Films that contain carbon, work function and density of states near the Fermi level from calculation

For 13 films that contain carbon, work function and density of states near the Fermi level were computed at the r2SCAN+SOC level using the unnamed code and are summarized in the table. Geometries were taken from a preceding r2SCAN relaxation.

```
crystal          crystal structure    film  work function (eV)  DOS within 0.2 eV of the Fermi level (states/eV per atom)
NbWSi2C4(11-20)               P3m1   6.3 Å               4.253                                                      0.173
HfTaNbC3(010)                 Imm2   9.0 Å               3.433                                                      0.223
PaC2(001)                   I4/mmm  12.2 Å               4.463                                                      0.888
TaC(110)               zinc blende   8.5 Å               4.149                                                      0.249
Ti2GaC(11-20)             P6_3/mmc   7.6 Å               3.073                                                      0.726
Hf3CN2(001)                   Immm  19.3 Å               2.749                                                      0.310
Hf2TiC3(110)                I4/mmm  11.3 Å               4.200                                                      0.135
Mo2C(10-10)                  P-31m   4.5 Å               4.240                                                      0.926
Nb2SbC(11-20)             P6_3/mmc   8.3 Å               4.164                                                      0.577
ZrTa2C3(11-20)               P-3m1   9.6 Å               3.632                                                      0.341
V3Al2WC2(11-20)               P3m1   7.3 Å               3.941                                                      0.536
LaBC(100)                     I4mm   6.0 Å               3.389                                                      0.333
NbWCN(11-20)                  P3m1   4.4 Å               4.181                                                      0.723
```

Within this table, density of states near the Fermi level does not follow work function in any evident way. Work function is almost the same for NbWSi2C4(11-20) and Mo2C(10-10) (4.253 eV, 4.240 eV), whereas their density of states near the Fermi level values are 0.173 states/eV per atom and 0.926 states/eV per atom.